Shear modulus and bulk modulus of crystals that contain aluminium

The table lists 12 crystals that contain aluminium. For each crystal it gives the shear modulus and bulk modulus. All values were calculated with SevenNet-l3i5 in SevenNet.

| crystal | shear modulus (GPa) | bulk modulus (GPa) |
|---|---|---|
| Sr5AlHg4 (P4/mmm) | 14 | 29.25 |
| Al2Cl5F (I4/mmm) | 33 | 56.44 |
| AlBAs2 (R3m) | 33 | 72.56 |
| AlGaCu6 (Pmm2) | 32 | 133.91 |
| TiAl2PbO6 (P-3m1) | 51 | 143.93 |
| YAlGa2N4 (P-42m) | 52 | 154.01 |
| NbAlMoC (P-6m2) | 64 | 157.38 |
| Zn3Al2O6 (R3m) | 53 | 165.33 |
| Al4CdSnO8 (F-43m) | 36 | 166.30 |
| Sc2AlIn3N6 (Pm) | 78 | 178.02 |
| Al2WMoN4 (P3m1) | 57 | 206.48 |
| Al10GaInN12 (C2/m) | 137 | 244.58 |

The shear modulus mostly grows with the bulk modulus. A few crystals may break this pattern. An exception: Al4CdSnO8 has a bulk modulus of 166.30 GPa, above the 154.01 GPa of YAlGa2N4. Its shear modulus, 36 GPa, is lower than the 52 GPa of YAlGa2N4. Split the table by whether the crystals contain nitrogen. The 4 that do have a mean bulk modulus of 195.77 GPa. The rest have 115.64 GPa. Of all crystals here, Al10GaInN12 has the highest bulk modulus. Its value is 244.58 GPa. The lowest bulk modulus is that of Sr5AlHg4, at 29.25 GPa. These results do not tell us whether every crystal here can be made. Some of them exist only on paper.